Table of band gaps: crystals that contain indium

Logged here are 13 crystals that contain indium with their band gaps, computed at the r2SCAN+D3(BJ) level using VASP 6.6.1. Before these calculations, all structures were relaxed with r2SCAN. Unlike the other columns, the mean atomic mass is not a computed quantity but follows from the formula.

```json
[
  {"crystal": "Al7InN8 (P3m1)", "band gap (eV)": 3.8, "mean atomic mass (u)": 26},
  {"crystal": "Al2In2AsP3 (Cm)", "band gap (eV)": 1.7, "mean atomic mass (u)": 56},
  {"crystal": "Cs2InAgCl6 (Fm-3m)", "band gap (eV)": 1.6, "mean atomic mass (u)": 70},
  {"crystal": "GaInAsP (Cm)", "band gap (eV)": 0.5, "mean atomic mass (u)": 73},
  {"crystal": "InCdS2Br (C2/m)", "band gap (eV)": 1.8, "mean atomic mass (u)": 74},
  {"crystal": "AlGaIn4As6 (Cm)", "band gap (eV)": 0.5, "mean atomic mass (u)": 84},
  {"crystal": "In7Sb2P5 (R3m)", "band gap (eV)": 0.0, "mean atomic mass (u)": 86},
  {"crystal": "Al2InSb3 (Imm2)", "band gap (eV)": 1.3, "mean atomic mass (u)": 89},
  {"crystal": "AlIn2Sb2As (Imm2)", "band gap (eV)": 0.4, "mean atomic mass (u)": 96},
  {"crystal": "InSe (Pnnm)", "band gap (eV)": 1.2, "mean atomic mass (u)": 97},
  {"crystal": "AlIn5Sb4AsN (Pm)", "band gap (eV)": 0.0, "mean atomic mass (u)": 98},
  {"crystal": "In3BiP2 (I-4m2)", "band gap (eV)": 0.0, "mean atomic mass (u)": 103},
  {"crystal": "In5Sb3As2 (R3m)", "band gap (eV)": 0.0, "mean atomic mass (u)": 109}
]
```

Of the crystals listed, 5 contain antimony. Their mean band gap is 0.3 eV, whilst the others come to 1.4 eV. Taken across the table, the crystals with the higher mean atomic mass mostly show the smaller band gap. Compare InSe and In7Sb2P5. Although InSe has the higher mean atomic mass (97 u, with 86 u for In7Sb2P5), its band gap is larger, at 1.2 eV against 0.0 eV. It should be kept in mind that calculations of this sort leave open whether all these crystals can be made, and that some are only hypothetical.